Calculated formation energy, volume per atom and density of crystals of space group P4/m

The table below lists the calculated formation energy, volume per atom and density of 8 crystals of space group P4/m, obtained with PBE in SIESTA. Only the mean atomic mass was obtained without calculation, simply from the formula.

| crystal | formation energy (eV/atom) | volume per atom (Å³) | density (g/cm³) | mean atomic mass (u) |
|---|---|---|---|---|
| Li2TaNbO6 | −2.6861 | 11.539 | 5.5 | 38.4 |
| Sr4ZrHf3O12 | −3.5276 | 14.016 | 6.9 | 58.5 |
| Sr4Zr3HfO12 | −3.4966 | 14.131 | 5.8 | 49.7 |
| Li5LaSi4 | −0.1371 | 17.718 | 2.7 | 28.6 |
| Ag2SnPbI6 | −0.3626 | 43.622 | 5.0 | 130.3 |
| Li2SnPbI6 | −0.8519 | 44.842 | 4.1 | 110.1 |
| Na2SnPbI6 | −0.9839 | 45.584 | 4.1 | 113.3 |
| Tl2SnPbI6 | −0.8091 | 46.484 | 5.3 | 149.6 |

Next, set volume per atom against mean atomic mass. On the whole, the crystals with a larger volume per atom are those with a higher mean atomic mass. Li5LaSi4 runs against this trend. Its volume per atom is larger than that of Sr4ZrHf3O12 (17.718 Å³ against 14.016 Å³), yet its mean atomic mass is lower (28.6 u against 58.5 u).